Results for crystals that contain silicon: formation energy and band gap

This table covers 13 crystals that contain silicon. Their formation energy and band gap come from r2SCAN+D3(BJ) calculations run in the unnamed plane-wave code. The mean atomic mass column is derived from each formula rather than computed.

\begin{tabular}{lrrrr}
\hline
crystal & structure & formation energy (eV/atom) & band gap (eV) & mean atomic mass (u) \\
\hline
SiO2 & P6\_3/mmc & -2.9983 & 6.1 & 20 \\
Si3N4 & P6\_3/m & -1.3402 & 5.0 & 20 \\
SiC & R3m & -0.3786 & 2.4 & 20 \\
Ca2TiSiO6 & Fm-3m & -3.3457 & 2.9 & 25 \\
Al2Ga2SiO8 & C2/m & -2.7343 & 4.5 & 27 \\
ZrSiO4 & Cmmm & -3.1151 & 2.0 & 31 \\
SnSiO4 & P-6m2 & -2.1425 & 3.6 & 35 \\
Sr2SiGeN4 & I-4 & -1.0936 & 4.1 & 41 \\
Zn2SiGeP4 & I-4 & -0.3409 & 1.4 & 44 \\
ScSiSe3 & R-3 & -1.2291 & 1.5 & 62 \\
Zn2SiGeAs4 & I-4 & -0.2419 & 1.0 & 66 \\
HfTiSi & R3m & -0.2279 & 0.0 & 85 \\
WSiGe & Cmme & -0.1281 & 0.0 & 95 \\
\hline
\end{tabular}

In most pairs, the crystal with the higher formation energy also has the higher mean atomic mass. Compare Si3N4 with ZrSiO4: the formation energy is −1.3402 eV/atom against −3.1151 eV/atom, while the mean atomic mass is 20 u against 31 u, so Si3N4 has the lower mean atomic mass despite the higher formation energy.

The 5 crystals that contain oxygen have a mean formation energy of −2.8672 eV/atom, the others one of −0.6225 eV/atom. WSiGe has the highest formation energy, −0.1281 eV/atom, while Ca2TiSiO6 has the lowest, −3.3457 eV/atom.